### Crystals that contain tin: mean nearest-neighbour distance, minimum direct gap and density

The table below lists the mean nearest-neighbour distance, minimum direct gap and density of 12 crystals that contain tin, calculated with PBEsol in SIESTA. Note that the mean atomic mass column comes from the chemical formula, not from the calculations.

```
crystal,structure,mean nearest-neighbour distance (Å),minimum direct gap (eV),mean atomic mass (u),density (g/cm³)
Ge2SnTe3,P-3m1,3.020,0.2,108,6.4
SnPb3Te2Se2,C2/m,3.084,0.3,144,7.8
CsKSn2Br6,P4/mmm,3.121,0.3,89,3.8
GeSn3O8,I-42m,1.967,0.6,46,6.9
KLiSnN2,P-4m2,2.263,0.7,39,3.7
AgSnBO4,I-4,1.676,0.9,43,5.4
SnC,P6_3mc,2.195,1.0,65,6.7
ZnSnS2,P-4m2,2.474,1.1,62,4.0
Ge2SnN4,P2_1/m,1.883,1.2,46,5.4
SnSiO4,P2_1/c,1.829,1.6,35,5.8
ZnSnO2,Imma,2.068,1.6,54,5.3
WSiSn2O8,R3m,1.770,1.9,48,2.9
```

On the whole, the mean nearest-neighbour distance follows the mean atomic mass: where the mean atomic mass is higher, the mean nearest-neighbour distance is usually larger too. An exception is WSiSn2O8: its mean atomic mass (48 u) is higher than that of KLiSnN2 (39 u), yet its mean nearest-neighbour distance (1.770 Å) is smaller than that of KLiSnN2 (2.263 Å). The mean nearest-neighbour distance ranges from 1.676 Å for AgSnBO4 to 3.121 Å for CsKSn2Br6.